We collect here the substitution energy and change in volume per atom of 9 fluorine-doped crystals. r2SCAN calculations in VASP provide every value.

```
crystal	crystal structure	defect	substitution energy (eV)	change in volume (%)
Mg7ZnO8	P2/m	F-doped, cell of 32 atoms	2.8	3.28
Mg5ZnO6	C2/m	F-doped, cell of 24 atoms	2.1	3.36
LiNbO2	P6_3/mmc	F-doped, cell of 32 atoms	1.9	0.96
Al6O	R-3m	F-doped, cell of 28 atoms	1.7	1.10
Ti8N5	P-4m2	F-doped, cell of 26 atoms	0.6	1.12
MgZn2O3	P3m1	F-doped, cell of 24 atoms	0.6	2.75
GeSn3O8	Immm	F-doped, cell of 24 atoms	0.4	3.13
LiNO3	R-3c	F-doped, cell of 30 atoms	-0.1	2.16
TiH2	fluorite	F-doped, cell of 24 atoms	-2.4	4.34
```

The change in volume per atom ranges from 0.96 % for F-doped LiNbO2 to 4.34 % for F-doped TiH2. We find no clear connection between the substitution energy and the change in volume per atom among these crystals.